Calculations with LDA in SIESTA supplied the effective hole mass and volume per atom for the 10 crystals of three elements listed here. The calculations with LDA generally produce slightly too small a volume, and the densities come out correspondingly high.

```
crystal,structure,hole mass (mₑ),volume per atom (Å³)
LiPO2,P3m1,0.49,11.574
MgZnSe2,R3m,0.32,23.585
Mg3Se2S,Cmc2_1,0.58,24.651
ZrCoAs,half-Heusler,1.19,15.765
Zn2TeSe,P3m1,0.20,25.089
CaZn3O4,I-42m,1.08,12.523
ScAl5N6,P3m1,1.36,10.803
NaCuO,I4/mmm,3.04,14.153
NaSrP,P-62m,0.28,23.870
BaMg2Sb2,P-3m1,0.22,30.912
```

Of all the entries, BaMg2Sb2 shows the largest volume per atom and ScAl5N6 the smallest: 30.912 Å³ against 10.803 Å³. The table points to an inverse tendency: the volume per atom mostly declines as the effective hole mass grows. The trend fails for ZrCoAs against LiPO2: ZrCoAs leads in effective hole mass (1.19 mₑ against 0.49 mₑ), but its volume per atom is larger (15.765 Å³ against 11.574 Å³).